Work function, surface energy and density of states near the Fermi level across films with (100) faces

Let's start with the table. It has 12 films with (100) faces, and the work function, surface energy and density of states near the Fermi level for each come from calculations with PBEsol in CP2K.

| crystal | crystal structure | film | work function (eV) | surface energy (J/m²) | DOS within 0.2 eV of the Fermi level (states/eV per atom) |
|---|---|---|---|---|---|
| Ca3Au(100) | Pnma | 3.9 Å | 2.550 | 0.612 | 0.618 |
| BaNi2AsP(100) | I4mm | 7.9 Å | 3.731 | 0.868 | 0.840 |
| MnAlGe(100) | P4/nmm | 3.8 Å | 4.490 | 1.520 | 0.804 |
| Hf2Si3Ge(100) | C2 | 4.4 Å | 4.368 | 1.706 | 0.547 |
| Mn2PtRuP2(100) | Pmn2_1 | 7.3 Å | 4.886 | 1.734 | 0.660 |
| LaIr2Si2(100) | P4/nmm | 6.3 Å | 4.132 | 1.804 | 0.541 |
| Al2CuPt(100) | P2_1 | 9.5 Å | 4.648 | 1.902 | 0.372 |
| HfSi2(100) | Cmcm | 5.5 Å | 4.654 | 2.240 | 0.692 |
| WMoSi4(100) | Cmmm | 6.8 Å | 4.415 | 2.504 | 0.618 |
| TaNbAsP(100) | Imm2 | 10.1 Å | 4.855 | 2.669 | 0.486 |
| RuB2(100) | Pmmn | 5.7 Å | 5.330 | 2.916 | 0.362 |
| TaNbN2(100) | Imm2 | 8.8 Å | 4.342 | 3.358 | 0.520 |

A crystal with a higher surface energy here usually has a lower density of states near the Fermi level, though it isn't a strict rule. Not every crystal fits, though. HfSi2(100) has a surface energy of 2.240 J/m² against 1.706 J/m² for Hf2Si3Ge(100), but its density of states near the Fermi level, at 0.692 states/eV per atom, is higher than the 0.547 states/eV per atom of Hf2Si3Ge(100). Among these crystals, BaNi2AsP(100) has the highest density of states near the Fermi level, 0.840 states/eV per atom, while RuB2(100) has the lowest, 0.362 states/eV per atom.